**Table of density, volume per atom, formation energy and density of states near the Fermi level for crystals that contain titanium**

Below are PBEsol values of density, volume per atom, formation energy and density of states near the Fermi level for 17 crystals that contain titanium, all calculated with CP2K 2026.2.

```
crystal      structure  density (g/cm³)  volume per atom (Å³)  formation energy (eV/atom)  DOS within 0.2 eV of the Fermi level (states/eV per atom)
TiSi2         fluorite            3.386                17.009                      0.0762                                                        1.1
TiAl3       Cu3Au type            3.431                15.586                     -0.3812                                                        0.6
TiAl5Rh         P4/mmm            4.221                16.056                     -0.5146                                                        0.4
Ti2AlN             R3m            4.380                12.957                     -1.3152                                                        0.5
Sr2TiNbO6       P4/mmm            5.429                12.601                     -3.1178                                                        0.2
LaTiSO2         P4/mmm            5.596                14.886                     -2.6042                                                        0.3
Ti2InN             R3m            6.616                14.091                     -1.2406                                                        0.6
TiTaSi2           R-3m            7.249                16.320                     -0.3178                                                        0.6
TiMoN2           P-3m1            7.399                 9.641                     -1.2466                                                        0.3
TiNb2N3         I4/mmm            7.504                10.168                     -1.4999                                                        0.5
Hf2TiTaSi4        Pmmm            9.045                16.021                     -0.5031                                                        0.5
Hf2Ti2C3N          R3m            9.594                10.877                     -1.2862                                                        0.2
HfTiCN              Cm            9.694                10.808                     -1.5360                                                        0.3
TiTaC2          P4/mmm           10.073                10.421                     -0.9013                                                        0.3
TiWC              P3m1           10.942                12.329                     -0.5369                                                        0.3
TiWN2             R-3m           11.223                 9.607                     -1.0766                                                        0.5
TiTa2N3         I4/mmm           12.422                10.066                     -1.5072                                                        0.4
```

The density is usually lower where the volume per atom is larger. Exceptions exist. One is TiWC, whose volume per atom of 12.329 Å³ is larger than the 9.641 Å³ of TiMoN2, while its density of 10.942 g/cm³ is higher than the 7.399 g/cm³ of TiMoN2.

Although TiWC has the larger volume per atom, its density exceeds that of TiMoN2. Its mean atomic mass of 81.2 u, compared with 43.0 u for TiMoN2, accounts for this. TiAl5Rh and Hf2TiTaSi4 have nearly the same volume per atom, 16.056 Å³ and 16.021 Å³, but their density differs clearly, 4.221 g/cm³ against 9.045 g/cm³. Grouping the crystals by whether they contain aluminium gives a mean density of 4.011 g/cm³ for the 3 that do and 8.298 g/cm³ for the others.

The calculations say nothing about whether every one of these crystals can be made. Some are purely hypothetical.